The table below lists the band gap, effective electron mass and effective hole mass of 12 crystals of space group R3m, as calculated with LDA in GPAW.

| crystal | band gap (eV) | electron mass (mₑ) | hole mass (mₑ) |
|---|---|---|---|
| ScNbCo2Bi2 | 0.9 | 0.95 | 1.1 |
| Sc2CS | 0.7 | 1.63 | 1.0 |
| MoTeS | 0.3 | 0.47 | 0.9 |
| BN | 3.9 | 0.49 | 0.9 |
| WTeS | 0.5 | 0.43 | 0.8 |
| MgPbS2 | 1.0 | 0.51 | 0.7 |
| HgPbS2 | 0.7 | 0.20 | 0.6 |
| Hf2AgIrSn2 | 0.8 | 0.43 | 0.4 |
| Ga2CS | 0.8 | 0.31 | 0.3 |
| GaBAsP | 0.5 | 0.30 | 0.2 |
| GaSe | 0.7 | 0.10 | 0.2 |
| GaBSbAs | 0.6 | 0.29 | 0.2 |

The effective electron mass is largest for Sc2CS, at 1.63 mₑ, and smallest for GaSe, at 0.10 mₑ. As the effective hole mass increases, the effective electron mass mostly increases too. MoTeS and MgPbS2 form an exception: with effective hole mass values of 0.9 mₑ and 0.7 mₑ, the effective electron mass of MoTeS (0.47 mₑ) is smaller than that of MgPbS2 (0.51 mₑ).

With LDA, calculated band gaps usually come out smaller than the measured values.